Volume per atom and density of states near the Fermi level of crystals that contain oxygen

This exercise uses 8 crystals that contain oxygen. Their volume per atom and density of states near the Fermi level come from calculations with AM05 in VASP.

| crystal | structure | volume per atom (Å³) | DOS within 0.2 eV of the Fermi level (states/eV per atom) |
|---|---|---|---|
| CoPdO2 | R-3m | 10.055 | 0.17 |
| In2CO | P3m1 | 16.423 | 0.18 |
| Ca2ZrTaO6 | P4/mmm | 13.226 | 0.19 |
| TiTaSn2O6 | P4/mmm | 12.539 | 0.32 |
| LaNiPO | P4/nmm | 16.037 | 0.37 |
| LaCuPO | P4/nmm | 16.468 | 0.39 |
| NbSnPb2O6 | P4/mmm | 13.604 | 0.39 |
| LaO | rock salt | 16.535 | 0.49 |

The density of states near the Fermi level ranges from 0.17 states/eV per atom for CoPdO2 to 0.49 states/eV per atom for LaO. The density of states near the Fermi level and the volume per atom mostly rise together. A crystal with a higher density of states near the Fermi level usually has a larger volume per atom.

The trend has exceptions. One is TiTaSn2O6. Its density of states near the Fermi level is 0.32 states/eV per atom, above the 0.18 states/eV per atom of In2CO. But its volume per atom, 12.539 Å³, is smaller than the 16.423 Å³ of In2CO. On average, the density of states near the Fermi level is 0.42 states/eV per atom for the crystals that contain lanthanum, of which there are 3. It is 0.25 states/eV per atom for the rest.

Keep in mind that calculations of this kind cannot tell us whether every crystal here can be made. Some are known only on paper.